Crystals that contain nitrogen and their elastic constant C11, elastic constant C13, Debye temperature and longitudinal speed of sound

The table below lists the elastic constant C11, elastic constant C13, Debye temperature and longitudinal speed of sound of 8 crystals that contain nitrogen, calculated with PET-OMat-S in UPET 0.3.1.

| crystal | C11 (GPa) | C13 (GPa) | elastic Debye temperature (K) | longitudinal speed of sound (km/s) |
|---|---|---|---|---|
| Ba3Sr3Zn2N6 (P-6) | 76 | 37.0 | 282.49 | 4.163 |
| Y3Sc3InN7 (R3m) | 329 | 80.3 | 622.32 | 7.506 |
| Y2GaN3 (I4/mmm) | 275 | 98.0 | 561.00 | 6.795 |
| Sc2HfN3 (P-3m1) | 436 | 105.9 | 678.08 | 7.609 |
| Si3Sn3N8 (R3) | 270 | 113.1 | 561.19 | 7.279 |
| ZrMo2CN2 (I4/mmm) | 368 | 123.5 | 531.40 | 6.992 |
| NbMoN2 (P6_3/mmc) | 572 | 175.4 | 770.92 | 8.610 |
| Hf2Ta3N5 (R-3m) | 399 | 257.5 | 364.92 | 5.258 |

- At 257.5 GPa, the elastic constant C13 of Hf2Ta3N5 is the highest in the table, while Ba3Sr3Zn2N6 has the lowest, 37.0 GPa.
- In general, a higher elastic constant C11 goes with a higher elastic constant C13 in this table, though not in every case.
- This does not hold for Y3Sc3InN7 and Si3Sn3N8. The elastic constant C11 of Y3Sc3InN7 is higher (329 GPa against 270 GPa), while its elastic constant C13 is lower (80.3 GPa against 113.1 GPa).